This memo covers 15 point defects in crystals that contain fluorine. Their gap between filled and empty levels and maximum atomic spin moment were calculated with GPAW using PBE0@PBE, and the results are tabulated below. Relaxed structures from PBEsol served as the starting point for these calculations.

```
crystal    crystal structure                                                                defect  gap between filled and empty levels (eV)  max. spin moment of an atom (μB)
K2PtF6                 P-3m1                                      H interstitial, cell of 28 atoms                                     3.847                             0.655
K4PtGeF12              P-3m1                                      H interstitial, cell of 37 atoms                                     3.652                             0.649
SrCaF4                  R-3m  Ag-doped, −1.5% biaxial strain in the (0001) plane, cell of 24 atoms                                     3.261                             0.577
MgF2                  rutile                                             O-doped, cell of 24 atoms                                     5.104                             0.513
SrF2                    Pnma                                             O-doped, cell of 24 atoms                                     4.478                             0.505
CsBrF4                  Immm                             F vacancy (site 1 of 3), cell of 23 atoms                                     3.482                             0.374
Ba2BrClF2               P4mm                                            Se-doped, cell of 24 atoms                                     2.266                             0.343
CaPbF4                  R-3m    In-doped, −1% biaxial strain in the (0001) plane, cell of 24 atoms                                     1.969                             0.336
PbF2                    Pnma                                                              12.5% In                                     2.082                             0.306
SnF2                P4_12_12                                                                25% In                                     2.003                             0.291
Li4NF                 I4_1/a                                             C-doped, cell of 48 atoms                                     2.073                             0.199
CsKAs2F12                P-1                                                                25% Si                                     1.849                             0.137
RbKAs2F12                P-1                                            Ge-doped, cell of 32 atoms                                     1.560                             0.116
LuYF6                  Fm-3m                                           F vacancy, cell of 31 atoms                                     2.000                             0.089
CaF2                fluorite                                           F vacancy, cell of 47 atoms                                     2.349                             0.028
```

At the top of the range for maximum atomic spin moment is the H interstitial in K2PtF6, with 0.655 μB. At the bottom is the F vacancy in CaF2, with 0.028 μB. Crystals whose maximum atomic spin moment is larger mostly show a larger gap between filled and empty levels as well. This does not hold for every pair. In-doped CaPbF4 has the larger maximum atomic spin moment (0.336 μB against 0.028 μB for the F vacancy in CaF2), yet its gap between filled and empty levels is smaller: 1.969 eV against 2.349 eV.